**Crystals of space group P-6m2 and their computed longitudinal speed of sound, elastic constant C44, Poisson's ratio and maximum zone-centre phonon frequency without LO shift**

The table below covers 13 crystals of space group P-6m2. For each one it gives the longitudinal speed of sound, elastic constant C44, Poisson's ratio and maximum zone-centre phonon frequency without LO shift as I computed them with r2SCAN in the unnamed plane-wave code.

```
crystal	longitudinal speed of sound (km/s)	C44 (GPa)	Poisson's ratio	max. phonon at Γ, no LO shift (cm⁻¹)
Ga2InCuO4	6.223	40.4	0.3039	730
WMo2C3	8.163	281.1	0.2133	716
HfNbV2N4	7.846	149.2	0.2505	684
TaNb3N4	7.919	215.3	0.2355	674
NbAlWC	6.337	157.6	0.2390	651
HfNb3N4	7.683	171.3	0.2427	650
HfNb2WN4	6.974	155.3	0.2644	643
TaMo3N4	7.973	249.7	0.2330	628
Al3Cd	5.007	30.2	0.3417	321
TiTaCo6	6.321	115.0	0.2861	311
NbCo6Mo	6.858	124.4	0.2827	307
TiAgPt2	3.977	32.6	0.3739	301
Cu3Pd3Sn2	4.451	48.7	0.3568	216
```

As a rough trend, the entries with a higher elastic constant C44 have a lower Poisson's ratio. One case that doesn't fit is HfNb3N4 compared with NbAlWC. The elastic constant C44 of HfNb3N4 is 171.3 GPa and that of NbAlWC is 157.6 GPa, but the Poisson's ratio of HfNb3N4 (0.2427) is higher than the 0.2390 of NbAlWC. Taking only the 5 crystals that contain nitrogen, the average Poisson's ratio is 0.2452. The remaining crystals average 0.2997. The Poisson's ratio ranges from 0.2133 for WMo2C3 up to 0.3739 for TiAgPt2. I should add that a calculation like this does not show whether all of these crystals can be made, and some exist only on paper.